**Films that contain potassium compared by ionisation energy and minimum direct gap**

Each row gives one of 6 films that contain potassium. The columns hold the ionisation energy and minimum direct gap, as calculated with r2SCAN+rVV10 in VASP 6.6.1. Before these calculations, each structure had been relaxed with PBEsol.

```
crystal                crystal structure                    film  ionisation energy (eV)  minimum direct gap (eV)
K3Sb(0001)                      P6_3/mmc                  21.4 Å                    2.43                     0.82
KBiS2(11-20)                        R-3m                   8.2 Å                    4.60                     2.39
K3Ca3Se2C3O7F3(11-20)                  –  8 Å, Se at the surface                    5.31                     3.26
KAgCl2(001)                            –  11 Å, K at the surface                    3.14                     3.65
K3Ca3C3S2O7F3(11-20)                   –   8 Å, S at the surface                    5.80                     3.91
KCaCO3F(11-20)                         –   8 Å, O at the surface                    6.08                     4.56
```

In this table, the minimum direct gap tends to be larger where the ionisation energy is higher. Compare KBiS2(11-20) with KAgCl2(001). The ionisation energy of KBiS2(11-20) is higher, at 4.60 eV versus 3.14 eV. Its minimum direct gap, at 2.39 eV versus 3.65 eV, is smaller all the same. The 3 crystals that contain calcium have a mean ionisation energy of 5.73 eV. The others have a mean of 3.39 eV.